Results for films that contain cadmium: work function and density of states near the Fermi level

Below are 9 films that contain cadmium. Their work function and density of states near the Fermi level come from PBE calculations run in SIESTA 5.4.2. These values rest on structures relaxed earlier with PBEsol.

\begin{tabular}{lrrrr}
\hline
crystal & crystal structure & film & work function (eV) & DOS within 0.2 eV of the Fermi level (states/eV per atom) \\
\hline
CaLa2YCd4(110) & – & 11 Å, Y at the surface & 2.643 & 1.00 \\
CaLa2ScCd4(110) & – & 11 Å, Sc at the surface & 2.694 & 1.05 \\
CaCdPb(10-10) & P-62m & 6.7 Å & 2.740 & 0.64 \\
Sc4CdPb(11-20) & P-6m2 & 5.0 Å & 2.833 & 1.85 \\
Sc9InCd2(111) & – & 8 Å, Cd at the surface & 3.144 & 1.68 \\
Ca2MgCdSi2(11-20) & – & 9 Å, Cd at the surface & 3.572 & 0.59 \\
Al2CdPt(10-10) & P-3m1 & 14.2 Å & 3.830 & 0.33 \\
RbCd4As3(11-20) & R-3m & 11.2 Å & 3.900 & 0.06 \\
CdAg3(0001) & P6\_3/mmc & 7.1 Å & 4.254 & 0.36 \\
\hline
\end{tabular}

No crystal here has a density of states near the Fermi level above that of Sc4CdPb(11-20), which is 1.85 states/eV per atom, and none has one below that of RbCd4As3(11-20), which is 0.06 states/eV per atom. Sorting by work function roughly sorts by density of states near the Fermi level as well, but in the opposite direction. Compare Sc4CdPb(11-20) and CaLa2YCd4(110): the work function is 2.833 eV for Sc4CdPb(11-20) and 2.643 eV for CaLa2YCd4(110), while the density of states near the Fermi level is 1.85 states/eV per atom and 1.00 states/eV per atom. So here the larger work function goes with the higher density of states near the Fermi level. Averaged over the 3 crystals that contain scandium, the density of states near the Fermi level is 1.53 states/eV per atom. Over the rest it is 0.50 states/eV per atom.